The table lists the calculated volume per atom and formation energy of 10 crystals that contain strontium, obtained with PBEsol in the unnamed plane-wave code. Mean atomic masses derive from the formulas, not from the calculations.

| crystal | mean atomic mass (u) | volume per atom (Å³) | formation energy (eV/atom) |
|---|---|---|---|
| BaSrNbAlO6 (I4/mmm) | 44.1 | 12.3 | -3.02 |
| Sr2ZrSnO6 (Fm-3m) | 48.1 | 13.7 | -2.83 |
| Sr2HfTiO6 (Fm-3m) | 49.8 | 12.8 | -3.31 |
| Sr3ZrHf2O9 (P4/mmm) | 57.0 | 13.9 | -3.36 |
| SrS (rock salt) | 59.8 | 26.6 | -2.21 |
| BaSrIClF2 (Pm) | 70.9 | 24.4 | -3.14 |
| SrVAs2 (I4/mmm) | 72.1 | 20.9 | -0.72 |
| Sr3Ca (P6_3/mmc) | 75.7 | 49.2 | 0.01 |
| SrAu2O4 (I4_1/a) | 77.9 | 13.8 | -1.18 |
| Sr5TeSe4 (I4/m) | 88.2 | 31.0 | -2.00 |

Of the crystals listed, Sr3Ca has the largest volume per atom (49.2 Å³) and BaSrNbAlO6 the smallest volume per atom (12.3 Å³). In most cases the volume per atom is larger where the mean atomic mass is higher.

SrAu2O4 departs from this: its mean atomic mass is higher than that of SrS (77.9 u against 59.8 u), yet its volume per atom is smaller (13.8 Å³ against 26.6 Å³). For the 5 crystals that contain oxygen, the mean volume per atom is 13.3 Å³, against 30.4 Å³ for the others.